Calculated maximum gap near the Fermi level and outward shift of the neighbours of point defects in crystals that contain magnesium

Below are 7 point defects in crystals that contain magnesium with their maximum gap near the Fermi level and outward shift of the neighbours. Every value comes from a PBEsol calculation in VASP.

| crystal | crystal structure | defect | max. gap near the Fermi level (eV) | mean outward shift of neighbours (Å) |
|---|---|---|---|---|
| Mg4ZnCdO6 | P2/m | O vacancy (site 2 of 4), cell of 23 atoms | 1.755 | 0.0 |
| Mg2HgTe2Se | I-4m2 | Mg-on-Hg antisite, +2.4% biaxial strain in the (001) plane, cell of 30 atoms | 0.976 | 0.0 |
| MgZn5Te6 | Cm | Te vacancy (site 6 of 6), cell of 23 atoms | 0.918 | -0.3 |
| SrMg2CS | P3m1 | S vacancy, cell of 29 atoms | 1.036 | -0.1 |
| Mg2Zn3SeS4 | R3m | Se-on-S antisite (site 2 of 4), cell of 30 atoms | 1.806 | 0.1 |
| MgZnO2 | R3m | Mg vacancy, cell of 27 atoms | 1.831 | 0.2 |
| MgZnSe2 | P3m1 | Se-on-Zn antisite, −0.8% biaxial strain in the (0001) plane, cell of 36 atoms | 1.113 | 0.2 |

The Mg vacancy in MgZnO2 has the largest maximum gap near the Fermi level in the table, 1.831 eV, and the Te vacancy in MgZn5Te6 has the smallest, at 0.918 eV. As a rule, though not without exceptions, a larger outward shift of the neighbours goes with a larger maximum gap near the Fermi level in this table. The Se-on-Zn antisite in MgZnSe2 and the Se-on-S antisite in Mg2Zn3SeS4 go against the tendency. With 0.2 Å against 0.1 Å, the outward shift of the neighbours of the Se-on-Zn antisite in MgZnSe2 is larger, while its maximum gap near the Fermi level, 1.113 eV, is smaller than that of the Se-on-S antisite in Mg2Zn3SeS4, 1.806 eV.